Below are 9 crystals of space group P6_3/mmc with their formation energy, density of states near the Fermi level and volume per atom, each calculated with PBEsol using VASP.

```
crystal	formation energy (eV/atom)	DOS within 0.2 eV of the Fermi level (states/eV per atom)	volume per atom (Å³)
SrTl2	-0.40	0.27	30.5
RuB2	-0.31	0.35	8.8
La2MgPb	-0.23	0.78	30.2
BaHgP	-0.62	0.82	27.1
FeMoSn	0.17	0.84	15.3
Fe2Si	-0.35	0.99	10.8
Co2Ge	-0.17	1.06	11.1
Fe2Pd	0.19	1.15	12.9
Ti3Bi	-0.16	1.50	18.0
```

The density of states near the Fermi level spans from 0.27 states/eV per atom for SrTl2 to 1.50 states/eV per atom for Ti3Bi. On the whole, a higher formation energy goes with a higher density of states near the Fermi level, but not in every case. The trend does not hold for RuB2 and BaHgP. With -0.31 eV/atom against -0.62 eV/atom, RuB2 has the higher formation energy, and still its density of states near the Fermi level, at 0.35 states/eV per atom, is lower than that of BaHgP, at 0.82 states/eV per atom.